Calculated volume per atom, longitudinal speed of sound, elastic constant C11 and elastic constant C44 for crystals of three elements

Here are 6 crystals of three elements. For each I give the volume per atom, longitudinal speed of sound, elastic constant C11 and elastic constant C44 as I calculated them at the r2SCAN level with VASP.

<table>
<tr><th>crystal</th><th>volume per atom (Å³)</th><th>longitudinal speed of sound (km/s)</th><th>C11 (GPa)</th><th>C44 (GPa)</th></tr>
<tr><td>Hg4Te3Se (P-4m2)</td><td>34.06</td><td>2.783</td><td>64.95</td><td>18.6</td></tr>
<tr><td>ThSbTe (P4/nmm)</td><td>30.28</td><td>3.706</td><td>107.78</td><td>37.1</td></tr>
<tr><td>PbAs2O6 (P-31m)</td><td>12.73</td><td>5.722</td><td>291.92</td><td>47.0</td></tr>
<tr><td>AlNO4 (I-4)</td><td>10.87</td><td>6.058</td><td>109.97</td><td>38.7</td></tr>
<tr><td>CaSnO3 (cubic perovskite)</td><td>12.99</td><td>7.548</td><td>342.06</td><td>79.5</td></tr>
<tr><td>B2AsP (P-4m2)</td><td>12.63</td><td>9.293</td><td>376.95</td><td>175.2</td></tr>
</table>

Where the volume per atom is larger, the longitudinal speed of sound is mostly lower. Compare CaSnO3 with PbAs2O6. The volume per atom of CaSnO3 is 12.99 Å³, that of PbAs2O6 12.73 Å³, but the longitudinal speed of sound of CaSnO3, 7.548 km/s, is higher than that of PbAs2O6, 5.722 km/s. The 3 crystals that contain oxygen have a mean volume per atom of 12.20 Å³. For the others it is 25.66 Å³. With a volume per atom of 12.73 Å³, PbAs2O6 is close to B2AsP at 12.63 Å³. Their longitudinal speeds of sound, though, are 5.722 km/s and 9.293 km/s.